Below are the effective hole mass, mean nearest-neighbour distance and minimum direct gap of 12 crystals that contain nitrogen. The calculations used PBEsol as implemented in VASP.

| crystal | hole mass (mₑ) | mean nearest-neighbour distance (Å) | minimum direct gap (eV) |
|---|---|---|---|
| HfPbN2 (P4/nmm) | 0.23 | 2.115 | 0.61 |
| AlGaIn2N4 (P-42m) | 0.26 | 1.980 | 0.77 |
| Y2Sc2InN5 (Immm) | 0.43 | 2.292 | 0.59 |
| Al4GaP4N (Imm2) | 0.44 | 2.187 | 0.55 |
| YSc3AlInN6 (Pmm2) | 0.44 | 2.221 | 0.74 |
| ScGa4InN6 (Cm) | 0.52 | 1.971 | 1.60 |
| Sc4GaIn3N8 (Pm) | 0.52 | 2.217 | 1.22 |
| ZrSi3GeSnN8 (R3m) | 0.53 | 1.910 | 1.00 |
| ScAl4InN6 (P3m1) | 0.80 | 1.923 | 1.61 |
| Sc2Al3B3N8 (Pm) | 1.35 | 1.718 | 2.11 |
| HfW2SnN4O4 (Cm) | 2.50 | 1.927 | 1.70 |
| CaLi4N2 (I4_1/amd) | 3.26 | 2.017 | 1.57 |

Sc2Al3B3N8 has the largest minimum direct gap in the table, 2.11 eV, and Al4GaP4N has the smallest minimum direct gap, 0.55 eV. There is a tendency for the effective hole mass to be larger when the minimum direct gap is larger. The tendency does not hold for AlGaIn2N4 and Al4GaP4N. Although AlGaIn2N4 has a larger minimum direct gap (0.77 eV against 0.55 eV), its effective hole mass of 0.26 mₑ is smaller than the 0.44 mₑ of Al4GaP4N. Similar minimum direct gaps do not guarantee similar effective hole masses: ScGa4InN6 has 1.60 eV and 0.52 mₑ, CaLi4N2 has 1.57 eV and 3.26 mₑ.